**Minimum optical phonon frequency, shear modulus and formation energy of crystals of space group Pm**

This brief covers 6 crystals of space group Pm. For each, it gives minimum optical phonon frequency, shear modulus and formation energy. The values come from PBEsol calculations run in the unnamed code.

```
crystal      min. optical phonon at Γ (cm⁻¹)  shear modulus (GPa)  formation energy (eV/atom)
Ta2NbCN2                                 132                171.5                       -0.99
Al2In2SbAs3                               49                 30.1                       -0.22
ZrTi2Pb3O9                                46                 35.8                       -2.42
Zn4TeSe2S                                 44                 27.8                       -0.61
PdPt3TeO3                                 35                 15.1                       -0.10
Pt4Si3Ge                                  19                 69.5                       -0.67
```

The formation energy and the shear modulus tend to move in opposite directions. Crystals with a higher formation energy mostly have a lower shear modulus. Not every pair fits. For Ta2NbCN2, the formation energy is -0.99 eV/atom, higher than the -2.42 eV/atom of ZrTi2Pb3O9. Its shear modulus of 171.5 GPa is higher than the 35.8 GPa of ZrTi2Pb3O9. PdPt3TeO3 has the highest formation energy in the table: -0.10 eV/atom. ZrTi2Pb3O9 has the lowest: -2.42 eV/atom.